The table below lists the transverse speed of sound, formation energy and mean nearest-neighbour distance of 13 crystals of space group Cmcm that contain nitrogen, all calculated with PET-OMat-S in UPET.

```
crystal   transverse speed of sound (km/s)  formation energy (eV/atom)  mean nearest-neighbour distance (Å)
Ti3CN2                                5.90                     -1.5080                               2.1240
ZrTi2N3                               4.74                     -1.7392                               2.1365
YSc3InN5                              4.65                     -1.4231                               2.2704
HfTi2AlN                              3.69                     -1.0167                               2.2647
Hf3CN2                                3.49                     -1.5901                               2.2727
Nb3GeN                                3.23                     -0.7390                               2.2795
ScZr3N                                3.02                     -0.7327                               2.4002
Fe3GeN                                2.80                     -0.1057                               2.0105
Zr3VN                                 2.79                     -0.6548                               2.3820
ScZrHf2N                              2.63                     -0.7306                               2.3897
ScHf3N                                2.47                     -0.7132                               2.3750
Ta3GeN                                2.34                     -0.6411                               2.2685
Zr3BiN                                2.25                     -0.9119                               2.4434
```

The data suggest that the transverse speed of sound tends to decrease as the formation energy increases, even if not every crystal follows this. One exception concerns Fe3GeN and Zr3BiN. The formation energy is higher for Fe3GeN (-0.1057 eV/atom) than for Zr3BiN (-0.9119 eV/atom), while the transverse speed of sound of Fe3GeN, at 2.80 km/s, is higher than that of Zr3BiN, at 2.25 km/s. Taking the 3 crystals that contain germanium on their own gives a mean formation energy of -0.4953 eV/atom, while the rest of the table averages -1.1020 eV/atom.